Calculated band gap, electron affinity and ionisation energy of 9 films with (001) faces (LDA, PySCF). Geometries come from a prior relaxation with PBEsol.

```
crystal       crystal structure                     film  band gap (eV)  electron affinity (eV)  ionisation energy (eV)
CsCl(001)             rock salt                    3.5 Å          4.275                    1.30                   5.577
LiCl(001)             rock salt                   15.4 Å          5.902                    1.56                   7.465
KTlCl2(001)                   –  12 Å, Tl at the surface          2.908                    2.67                   5.575
EuPb2S3(001)                  –   9 Å, Pb at the surface          0.305                    3.67                   3.973
KCl(001)                      –   12 Å, K at the surface          4.861                    1.59                   6.454
PbSe(001)             rock salt                   18.3 Å          0.668                    4.05                   4.716
PbTe(001)             rock salt                    9.7 Å          0.759                    4.07                   4.833
RuP4(001)                   P-1                   18.6 Å          0.374                    4.95                   5.328
SnSe(001)             rock salt                    8.9 Å          0.174                    4.17                   4.346
```

On the whole, the electron affinity is smaller where the band gap is larger. The trend does not hold for PbTe(001) and EuPb2S3(001). PbTe(001) has the larger band gap, 0.759 eV against 0.305 eV, but its electron affinity is larger, 4.07 eV against 3.67 eV. The 4 crystals that contain chlorine have a mean electron affinity of 1.78 eV, the others one of 4.18 eV. At 4.95 eV, the electron affinity of RuP4(001) is the largest electron affinity in the table. At 1.30 eV, that of CsCl(001) is the smallest electron affinity.